Table of density, volume per atom and formation energy for crystals that contain nickel

Below are the density, volume per atom and formation energy of 6 crystals that contain nickel. They were calculated with SevenNet-l3i5. The program was SevenNet 0.13.0. The mean atomic mass is fixed by the composition. It was not calculated.

```
crystal            density (g/cm³)  mean atomic mass (u)  volume per atom (Å³)  formation energy (eV/atom)
NiSi (P2_13)                   6.3                    43                11.467                       -0.44
Ni3Te2 (P2_1/m)                8.2                    86                17.489                       -0.21
Co6NiPd (Pmm2)                 9.3                    65                11.517                        0.04
Al4CoNiPt2 (I4mm)              9.5                    77                13.445                       -0.81
NiRu (P4/mmm)                 10.7                    80                12.342                        0.16
Ni2Pt (Immm)                  13.7                   104                12.617                       -0.08
```

No crystal in the table has a volume per atom above that of Ni3Te2, which is 17.489 Å³. None has a volume per atom below that of NiSi, which is 11.467 Å³. The table shows a tendency. The mean atomic mass mostly grows with the volume per atom. Ni3Te2 and Ni2Pt form an exception. Ni3Te2 has the larger volume per atom of the two, with 17.489 Å³ against 12.617 Å³. Its mean atomic mass, however, is lower, with 86 u against 104 u.